MACE-MPA-0 calculations in MACE supplied the mean nearest-neighbour distance and density of the 11 crystals of space group P4/mmm in the following table. Unlike the other quantities, the mean atomic mass requires no calculation beyond the formula.

```
crystal,mean nearest-neighbour distance (Å),density (g/cm³),mean atomic mass (u)
NbVSiC,2.288,6.06,46.0
Sm2TiAlO6,2.041,6.95,47.2
W3MoO12,1.928,6.06,52.5
Ru2SnPbO6,2.156,8.12,62.4
Cr6IrRuN2,2.047,9.73,63.3
Co2NiAg,2.578,9.31,71.1
Nb2SnPb3O9,2.223,8.46,71.3
Ti2NbRu3,2.667,9.05,82.0
HfTaPb2O6,2.221,10.29,87.0
Mg2AgAu,2.869,8.08,88.4
AlGaIr2,2.620,14.36,120.3
```

Mg2AgAu shows the largest mean nearest-neighbour distance in the table (2.869 Å), W3MoO12 the smallest (1.928 Å). On the whole, the mean atomic mass is higher where the mean nearest-neighbour distance is larger. An exception is NbVSiC: its mean nearest-neighbour distance is larger than that of Cr6IrRuN2 (2.288 Å against 2.047 Å), yet its mean atomic mass is lower (46.0 u against 63.3 u).